Point defects in crystals that contain silicon compared by maximum atomic spin moment and maximum gap near the Fermi level

The table lists maximum atomic spin moment and maximum gap near the Fermi level for 9 point defects in crystals that contain silicon, all computed with PBEsol in Quantum ESPRESSO.

```
crystal	crystal structure	defect	max. spin moment of an atom (μB)	max. gap near the Fermi level (eV)
SiO2	P1	25% Bi	0.23	4.0
SnSiO4	P-42_1m	Si vacancy, cell of 23 atoms	0.51	2.1
SiGeO4	Pnc2	Si vacancy, cell of 23 atoms	0.42	3.1
NaCaSiHO4	P2_1	Na vacancy, cell of 31 atoms	0.07	4.6
Si2GeO6	C2	16.7% N	0.54	3.1
ZnCdSiO4	I2_12_12_1	Cd-on-Si antisite, cell of 28 atoms	0.40	1.5
Si3N4	I-43d	Si-on-N antisite, cell of 28 atoms	0.17	1.8
Zn2SiO4	I-42d	Ga-doped, cell of 28 atoms	0.11	2.5
Si3Sn3N8	Pm	B-doped, cell of 28 atoms	0.15	1.4
```

Sorting by the maximum gap near the Fermi level does not sort the maximum atomic spin moment in any clear way. The largest maximum atomic spin moment belongs to Si2GeO6 with 16.7% N (0.54 μB) and the smallest to the Na vacancy in NaCaSiHO4 (0.07 μB).